# Table of crystals that contain selenium with computed maximum instantaneous d-shell moment and maximum lasting d-shell moment

We computed maximum instantaneous d-shell moment and maximum lasting d-shell moment with PBEsol+DMFT in w2dynamics for 19 crystals that contain selenium, and the table gives the results. Before these calculations, the crystal structures were relaxed with a different method, r2SCAN+rVV10. The DMFT results are for the paramagnetic state at 600 K. The mean atomic mass column is not a result of the calculations but follows from the formula.

```
crystal             max. instantaneous moment of a d shell (μB)  max. lasting moment of a d shell (μB)  mean atomic mass (u)
Pt2MoTe3Se3 (P3m1)                                          2.1                                   1.00                122.87
TiPt2Te3Se3 (P3m1)                                          1.5                                   0.23                117.53
Mo2Te2SeS (P3m1)                                            1.8                                   0.09                 93.02
Nb2Te2SeS (P3m1)                                            1.8                                   0.30                 92.01
MoSe2 (P6_3/mmc)                                            1.8                                   0.00                 84.63
RuSe4 (C2/m)                                                1.4                                   0.04                 83.39
MnSnSe4 (C2/m)                                              3.4                                   3.22                 81.59
VMnSn2Se8 (P-1)                                             3.5                                   3.27                 81.26
VSnSe4 (C2/m)                                               2.0                                   1.01                 80.92
ZrCrSe4 (P2/m)                                              3.2                                   2.91                 76.52
NbSnSe2S2 (P-3m1)                                           1.7                                   0.21                 72.28
NiSe2 (Pa-3)                                                1.1                                   0.23                 72.21
NiSe2 (Pbca)                                                1.1                                   0.23                 72.21
NiSe2 (CdI2 type)                                           1.1                                   0.07                 72.21
Ga2Fe2Se5 (P-3m1)                                           3.8                                   3.80                 71.78
V2TeSe2S (P3m1)                                             2.0                                   0.83                 69.91
Ti2TeSe2S (P3m1)                                            1.5                                   0.09                 68.89
TiMoSe2S2 (P3m1)                                            1.8                                   0.06                 60.98
TiNbSe2S2 (P-3m1)                                           1.7                                   0.16                 60.47
```

The maximum lasting d-shell moment and the maximum instantaneous d-shell moment tend to go up together: where the maximum lasting d-shell moment is larger, the maximum instantaneous d-shell moment is mostly larger as well. The tendency does not hold for NiSe2 (Pa-3) and MoSe2. The maximum lasting d-shell moment is 0.23 μB for NiSe2 (Pa-3) and 0.00 μB for MoSe2, while the maximum instantaneous d-shell moment is 1.1 μB and 1.8 μB respectively, so the maximum instantaneous d-shell moment of NiSe2 (Pa-3) is smaller. If we split the table, the 4 crystals that contain tin average 1.93 μB in maximum lasting d-shell moment, the remaining ones 0.67 μB. For the maximum lasting d-shell moment, the extremes are Ga2Fe2Se5 (3.80 μB) and MoSe2 (0.00 μB).